Crystals of space group F-43m that contain fluorine: volume per atom and density

This table covers 8 crystals of space group F-43m that contain fluorine. Their volume per atom and density were calculated in VASP 6.6.1 at the PBE level. The mean atomic mass is not a calculated result but follows from the formula.

\begin{tabular}{lrrr}
\hline
crystal & mean atomic mass (u) & volume per atom (Å³) & density (g/cm³) \\
\hline
WBrF4 & 56.62 & 11.0 & 8.56 \\
LaF5 & 38.98 & 11.4 & 5.66 \\
CoGeF4 & 34.59 & 11.5 & 5.00 \\
CaZrF4 & 34.55 & 12.5 & 4.59 \\
Si5F & 26.57 & 15.1 & 2.93 \\
Si3F4 & 22.89 & 15.8 & 2.41 \\
YGeF5 & 36.65 & 16.3 & 3.74 \\
TaBr4F & 86.59 & 48.5 & 2.96 \\
\hline
\end{tabular}

Across the table, density and volume per atom mostly move in opposite directions, a higher density usually meaning a smaller volume per atom. YGeF5 runs against this trend: its density is higher than that of Si5F (3.74 g/cm³ against 2.93 g/cm³), yet its volume per atom, at 16.3 Å³, is larger than the 15.1 Å³ of Si5F.

Heavier atoms explain why YGeF5 is denser than Si5F despite its larger volume per atom. The mean atomic mass is 36.65 u for YGeF5 and 26.57 u for Si5F. Of all entries, WBrF4 has the highest density, at 8.56 g/cm³, and Si3F4 the lowest, at 2.41 g/cm³. Si5F and TaBr4F have nearly the same density (2.93 g/cm³ and 2.96 g/cm³) but clearly different volumes per atom (15.1 Å³ and 48.5 Å³).